Computed Poisson's ratio, volume per atom, bulk modulus and transverse speed of sound, crystals that contain copper

Listed below are 10 crystals that contain copper with their Poisson's ratio, volume per atom, bulk modulus and transverse speed of sound. All values were calculated with MACE-MPA-0, using MACE 0.3.16.

```
crystal,structure,Poisson's ratio,volume per atom (Å³),bulk modulus (GPa),transverse speed of sound (km/s)
Al8Co3Ni2Cu3,Pmm2,0.31,12.206,161,3.415
Ga3CuP2S2,P-4m2,0.30,20.088,73,2.833
CoNiCu2,Cmmm,0.31,11.483,158,2.768
Al4NiCu,C2/m,0.38,13.907,114,2.605
Cu2ZnSnS4,I-42m,0.33,20.410,66,2.390
CdCu2GeSe2S2,C2,0.34,22.104,59,2.084
Zn2CdCuO4,P3m1,0.40,13.277,113,2.028
Cu4SiSnTe6,Cm,0.32,28.121,46,1.797
Ni6Cu2AuSn3,Immm,0.40,13.852,151,1.770
Cu4Hg2GeSnSe8,Amm2,0.34,24.820,51,1.708
```

- As a rule, though with exceptions, a crystal with a higher bulk modulus here has a smaller volume per atom.
- One exception: Al8Co3Ni2Cu3 has a higher bulk modulus than CoNiCu2, 161 GPa against 158 GPa, but a larger volume per atom, 12.206 Å³ against 11.483 Å³.
- At the top of the range in bulk modulus stands Al8Co3Ni2Cu3, with 161 GPa. At the bottom stands Cu4SiSnTe6, with 46 GPa.
- The 4 crystals that contain nickel have a mean bulk modulus of 146 GPa. The others average 68 GPa.